## Static permittivity and elastic constant C13 of crystals that contain tin, calculated values

I computed the static permittivity and elastic constant C13 for 10 crystals that contain tin with PBE, using the unnamed code, and collect the results in the following table.

```
crystal	static relative permittivity	C13 (GPa)
Li2SnF6 (P-31m)	7.93	37.25
SiGe3Sn2N8 (R-3m)	16.86	74.33
Mg2SiSnN4 (I-4)	9.74	121.38
Si4SnC5 (P3m1)	11.16	54.83
SiGe4SnN8 (R3m)	17.67	79.84
SiSnC2 (P6_3mc)	12.22	55.14
Ti3Sn3N8 (P-6)	16.64	87.14
SnO2 (P3_121)	7.50	10.25
SnSiO4 (I-4)	5.06	17.20
Si4SnC5 (R3m)	11.23	55.74
```

In most cases, the crystal with the higher elastic constant C13 also has the higher static permittivity. The tendency does not hold for Mg2SiSnN4 and SiGe3Sn2N8: although the elastic constant C13 of Mg2SiSnN4 (121.38 GPa) is higher than that of SiGe3Sn2N8 (74.33 GPa), the static permittivity of Mg2SiSnN4 (9.74) is lower than that of SiGe3Sn2N8 (16.86). Of the crystals in the table, 4 contain nitrogen. Their mean static permittivity is 15.23, against 9.18 for the remaining ones.